### Crystals that contain selenium: calculated density and Debye temperature

Below are density and Debye temperature of 9 crystals that contain selenium. They come from PET-OMat-S+D3(BJ) calculations run in UPET.

```
crystal               density (g/cm³)  elastic Debye temperature (K)
Zn3HgSeS3 (R3m)                  5.47                          258.6
GaSb3Te5Se (Pm)                  6.51                          156.8
ZnHg2SeS2 (P3m1)                 6.82                          187.1
Cd5HgSeS5 (Cm)                   5.35                          191.6
Mg3Zn3TeSe5 (P31m)               4.34                          235.0
Cd6Te5Se (P31m)                  5.72                          152.0
Zn8Te7Se (Pmm2)                  5.65                          210.6
Hg2SeS (Pmc2_1)                  7.67                          147.6
LaAgSe2 (P2_12_12_1)             6.31                          195.3
```

Zn3HgSeS3 has the highest Debye temperature in the table, at 258.6 K. Hg2SeS has the lowest, at 147.6 K. The Debye temperature and the density tend to move in opposite directions. ZnHg2SeS2 and Cd6Te5Se go against the tendency. The Debye temperature is higher for ZnHg2SeS2, at 187.1 K against 152.0 K. Its density is still higher, at 6.82 g/cm³ against 5.72 g/cm³. Zn8Te7Se and Cd5HgSeS5 are another exception. Zn8Te7Se has the higher Debye temperature, at 210.6 K against 191.6 K. Yet its density is higher, at 5.65 g/cm³ against 5.35 g/cm³. Averaged over the 4 crystals that contain zinc, the Debye temperature is 222.8 K. The remaining crystals give 168.7 K.